### Bromine-doped crystals: substitution energy and density of states near the Fermi level

The following table contains calculated values: the substitution energy and density of states near the Fermi level of 16 bromine-doped crystals, obtained with PBE+D3(BJ) in VASP.

```
crystal,crystal structure,defect,substitution energy (eV),DOS within 0.4 eV of the Fermi level (states/eV per atom)
Nb2SeS3,P3m1,"Br-doped, cell of 24 atoms",-0.734,0.596
Ta2Se3S,P3m1,"Br-doped, cell of 24 atoms",-0.561,0.543
TaS2,P6_3/mmc,"Br-doped, cell of 24 atoms",-0.233,0.521
RhTe2,CdI2 type,"Br-doped, cell of 27 atoms",-0.151,0.473
ReSnS4,P-6m2,"Br-doped, cell of 24 atoms",1.249,0.472
Pt3Te4,R-3m,"Br-doped, cell of 28 atoms",0.395,0.373
PtTeSe,P3m1,"Br-doped, cell of 27 atoms",0.337,0.359
Pt2TeSeS2,P3m1,"Br-doped, cell of 24 atoms",0.478,0.342
NbSnS4,P-3m1,"Br-doped, cell of 24 atoms",-0.337,0.312
TiSeS,P3m1,"Br-doped, cell of 36 atoms",-0.493,0.310
TiSnSe4,P-3m1,"Br-doped, cell of 24 atoms",-0.625,0.307
NbW2MoSe8,P-6m2,"Br-doped, cell of 36 atoms",0.862,0.284
Sn4Te3Se2S3,Pm,"Br-doped, cell of 24 atoms",-0.564,0.282
TaWS4,P-6m2,"Br-doped, cell of 24 atoms",-0.102,0.245
Hf3Te2Se4,P-3m1,"Br-doped, cell of 36 atoms",-0.875,0.197
TaMo3Se2S6,Pm,"Br-doped, cell of 24 atoms",0.046,0.154
```

The substitution energy ranges from -0.875 eV for Br-doped Hf3Te2Se4 to 1.249 eV for Br-doped ReSnS4. The density of states near the Fermi level does not follow the substitution energy in any evident way here. For the 3 crystals that contain platinum, the substitution energy averages 0.403 eV, against -0.194 eV for the other crystals. All defects considered are neutral. Their energies are given for atoms exchanged with the pure elements.